For 11 films that contain tungsten, the density of states near the Fermi level and work function given here were calculated with LDA, using SIESTA. Relaxation of the crystal structures had been carried out beforehand with PBEsol.

| crystal | crystal structure | film | DOS within 0.2 eV of the Fermi level (states/eV per atom) | work function (eV) |
|---|---|---|---|---|
| Ta2W(100) | Fmmm | 4.8 Å | 0.834 | 3.39 |
| ZrWC2(11-20) | P-6m2 | 9.3 Å | 0.548 | 3.58 |
| TaWN2(11-20) | P3m1 | 7.6 Å | 0.447 | 3.75 |
| WMo2(10-10) | CdI2 type | 15.4 Å | 0.636 | 4.02 |
| W2Mo(10-10) | CdI2 type | 15.4 Å | 0.598 | 4.12 |
| NbWSi4(100) | C2/m | 16.0 Å | 0.438 | 4.34 |
| WMoN2(10-10) | P-3m1 | 9.8 Å | 0.456 | 4.58 |
| W2MoSi6(100) | C2/m | 11.8 Å | 0.330 | 4.85 |
| NbWGe4(110) | C2/m | 12.4 Å | 0.488 | 4.91 |
| HfWO4(100) | Cmmm | 10.1 Å | 0.439 | 5.12 |
| WSi2(101) | I4/mmm | 14.8 Å | 0.367 | 5.13 |

Among the crystals listed, Ta2W(100) has the highest density of states near the Fermi level, at 0.834 states/eV per atom, and W2MoSi6(100) the lowest, at 0.330 states/eV per atom. For most pairs of crystals in the table, the one with the higher density of states near the Fermi level has the smaller work function. An exception is NbWGe4(110) compared with NbWSi4(100): its density of states near the Fermi level is higher, 0.488 states/eV per atom against 0.438 states/eV per atom, yet its work function, 4.91 eV, is larger than the 4.34 eV of NbWSi4(100). A further exception is WMo2(10-10), whose density of states near the Fermi level is higher than that of ZrWC2(11-20) (0.636 states/eV per atom against 0.548 states/eV per atom), yet whose work function, at 4.02 eV, is larger than the 3.58 eV found for ZrWC2(11-20).